This table covers 12 films with (001) faces. Its columns give the ionisation energy, electron affinity and band gap, computed with r2SCAN using VASP. The atoms were not relaxed in these runs. That step had been done before, with PBEsol.

| crystal | crystal structure | film | ionisation energy (eV) | electron affinity (eV) | band gap (eV) |
|---|---|---|---|---|---|
| SiGeO4(001) | P2_1/c | 9.4 Å | 7.56 | 4.3 | 3.268 |
| ZrO2(001) | P2_1/c | 10.4 Å | 7.33 | 3.3 | 4.006 |
| GeO2(001) | rutile | 4.3 Å | 7.22 | 6.2 | 0.992 |
| TiO2(001) | – | 9 Å, O at the surface | 6.91 | 3.9 | 3.034 |
| KCl(001) | rock salt | 18.7 Å | 6.55 | 0.7 | 5.840 |
| HfO2(001) | – | 10 Å, O at the surface | 6.12 | 2.0 | 4.121 |
| GeSnO4(001) | P-42_1m | 18.3 Å | 6.07 | 5.5 | 0.563 |
| K2Na3Cl5(001) | – | 14 Å, K at the surface | 5.84 | 0.4 | 5.476 |
| LiInO2(001) | I4_1/amd | 9.3 Å | 5.35 | 3.7 | 1.608 |
| Si(001) | diamond | 10.9 Å, H-capped | 5.18 | 3.8 | 1.399 |
| PbTe(001) | rock salt | 12.9 Å | 4.67 | 3.3 | 1.332 |
| Mg2ZnO3(001) | I4/mmm | 19.0 Å | 4.63 | 1.8 | 2.825 |

In the table, KCl(001) has the largest band gap. That value is 5.840 eV. At the other end sits GeSnO4(001), with 0.563 eV. Put the electron affinity next to the band gap. Where the electron affinity is larger, the band gap is mostly smaller. Compare SiGeO4(001) with PbTe(001). The electron affinity is 4.3 eV for SiGeO4(001) and 3.3 eV for PbTe(001). The band gap is 3.268 eV for SiGeO4(001) and 1.332 eV for PbTe(001). So here the trend breaks, since the band gap of SiGeO4(001) is larger.